Calculations with rVV10 in VASP 6.6.1 supplied the net spin moment per atom and formation energy of the 10 crystals that contain sulfur shown in the table. The results say nothing about whether all of these crystals can be produced, and some are purely hypothetical.

```
crystal,structure,net moment per atom (μB),formation energy (eV/atom)
MnPS3,C2/m,1.0,-0.4706
Pt2MoS6,C2/m,0.2,-0.4415
VCoP2S6,C2,0.0,-0.4781
MnGa2S4,P-3m1,0.7,-0.7292
VSnS4,C2/m,0.1,-0.6403
CrGaS2Br2,Pmm2,0.5,-0.8492
VGe2SbS5,P3m1,0.2,-0.4852
VFeP2S6,C2,0.1,-0.4974
VPt2S6,C2/m,0.1,-0.5589
VNiP2S6,C2,0.1,-0.4798
```

Of all entries, the largest net spin moment per atom belongs to MnPS3 (1.0 μB) and the smallest net spin moment per atom to VCoP2S6 (0.0 μB). No consistent trend connects the net spin moment per atom with the formation energy in this table. A mean net spin moment per atom of 0.1 μB applies to the 6 crystals that contain vanadium, while the rest average 0.6 μB.